Formation energy, lattice parameter c and bulk modulus computed for crystals of space group Pmn2_1

Here are 6 crystals of space group Pmn2_1 with their formation energy, lattice parameter c and bulk modulus. The values were calculated with LDA, using VASP.

```
crystal     formation energy (eV/atom)   c (Å)  bulk modulus (GPa)
MgAl2InSi2                       0.036  7.5188                68.4
SiGe2                            0.012  5.5306                80.9
Al2AsP                          -0.531  5.5328                82.3
IrSbS                           -0.565  6.0080               158.4
InPt2As                         -0.405  6.0599               160.6
PtIrSi2                         -0.788  6.0027               230.4
```

The bulk modulus and the formation energy mostly move in opposite directions here, with a higher bulk modulus usually meaning a lower formation energy. An example that does not fit is InPt2As, whose bulk modulus of 160.6 GPa is higher than the 82.3 GPa of Al2AsP, while its formation energy, at -0.405 eV/atom, is higher than the -0.531 eV/atom of Al2AsP.